### Table of density, volume per atom and maximum zone-centre phonon frequency without LO shift for crystals that contain arsenic

For 7 crystals that contain arsenic, the density, volume per atom and maximum zone-centre phonon frequency without LO shift were calculated with CHGNet 0.3.0, using the chgnet package, and are collected in the table.

```
crystal,density (g/cm³),volume per atom (Å³),"max. phonon at Γ, no LO shift (cm⁻¹)"
InAs (zinc blende),5.3,29.6,125
WAs2 (C2/m),10.6,17.5,215
Ga2AsP (P-4m2),4.6,22.1,226
Ga4SbAs3 (Pmm2),5.1,25.2,143
Ga2AsP (R3m),4.6,22.0,236
YAs (rock salt),5.5,24.8,108
Fe2AsO5 (I4_1/amd),4.3,12.8,796
```

The density ranges from 4.3 g/cm³ for Fe2AsO5 to 10.6 g/cm³ for WAs2. In general, the maximum zone-centre phonon frequency without LO shift is lower where the density is higher. Not all crystals follow this pattern. For WAs2, the density is 10.6 g/cm³ and thus higher than the 5.3 g/cm³ of InAs, while the maximum zone-centre phonon frequency without LO shift of WAs2 (215 cm⁻¹) is higher than that of InAs (125 cm⁻¹).